The following minimum direct gaps values were obtained from VASP calculations with rSCAN. The set comprised 13 crystals of three elements. Before these calculations, all structures were relaxed with PBE+D3(BJ). Unlike the other columns, the mean atomic mass came directly from the composition.

| crystal | minimum direct gap (eV) | mean atomic mass (u) |
|---|---|---|
| W3MoSe12 (P4) | 0.477 | 100 |
| HfPtS4 (P2/m) | 1.136 | 84 |
| AlBN2 (P-6m2) | 2.797 | 16 |
| WMoSe4 (P-3m1) | 1.403 | 99 |
| Ga4Se3S (P3m1) | 1.299 | 68 |
| ZrSeS (P-3m1) | 0.916 | 67 |
| Mo4Se7S (Cm) | 1.257 | 81 |
| Mo2Se3S (P3m1) | 1.280 | 77 |
| SiPbN2 (R3m) | 1.750 | 66 |
| WMo3S8 (Imm2) | 1.627 | 61 |
| ZrSeS (P3m1) | 1.490 | 67 |
| WMoSe4 (P-6m2) | 1.418 | 99 |
| W2TeSe3 (P3m1) | 1.242 | 122 |

A larger minimum direct gap mostly went together with a lower mean atomic mass. Against the tendency, WMoSe4 (P-3m1) shows a larger minimum direct gap than ZrSeS (P-3m1) (1.403 eV vs. 0.916 eV), while its mean atomic mass is higher (99 u vs. 67 u).